### Point defects in crystals that contain gallium: defect formation energy and outward shift of the neighbours

This table holds defect formation energy and outward shift of the neighbours of 11 point defects in crystals that contain gallium. None of it is measured. I calculated everything with PBE in VASP.

| crystal | crystal structure | defect | defect formation energy (eV) | mean outward shift of neighbours (Å) |
|---|---|---|---|---|
| Ga4SbAs2P | Pm | Ga vacancy (next to 3 As and 1 Sb), −2.4% biaxial strain in the (001) plane, cell of 31 atoms | 2.339 | −0.376 |
| AlGa4P5 | Cm | P vacancy (site 4 of 5), cell of 29 atoms | 3.491 | −0.151 |
| GaInAsP | R3m | Ga-on-In antisite, cell of 28 atoms | −0.295 | −0.137 |
| AlGa3O6 | Cm | Al-on-Ga antisite (site 3 of 3), cell of 30 atoms | −2.904 | −0.071 |
| AlGaIn4Sb6 | Pm | Sb vacancy (next to 1 Al, 1 Ga and 2 In), cell of 23 atoms | 2.281 | −0.067 |
| GaAlN2 | P3m1 | N vacancy (next to 1 Al and 3 Ga), cell of 35 atoms | 4.007 | −0.062 |
| AlGaCu2O4 | P-3m1 | Ga-on-Al antisite, cell of 32 atoms | 3.005 | 0.058 |
| InGaZnO4 | R3m | Zn-on-Ga antisite, cell of 28 atoms | 2.497 | 0.067 |
| GaBP2 | R3m | Ga-on-P antisite (next to 3 B and 1 Ga), +1.6% biaxial strain in the (0001) plane, cell of 28 atoms | 1.616 | 0.114 |
| GaInO3 | R32 | In-on-Ga antisite, cell of 40 atoms | 0.688 | 0.114 |
| AlGaIn2N4 | I-42m | Ga vacancy, cell of 31 atoms | 6.449 | 0.435 |

The defect formation energy and the outward shift of the neighbours show no clear connection here. Of all entries, the Ga vacancy in AlGaIn2N4 has the highest defect formation energy (6.449 eV) and the Al-on-Ga antisite in AlGa3O6 the lowest (−2.904 eV).

Defect energies are for neutral defects, with atoms exchanged with the pure elements.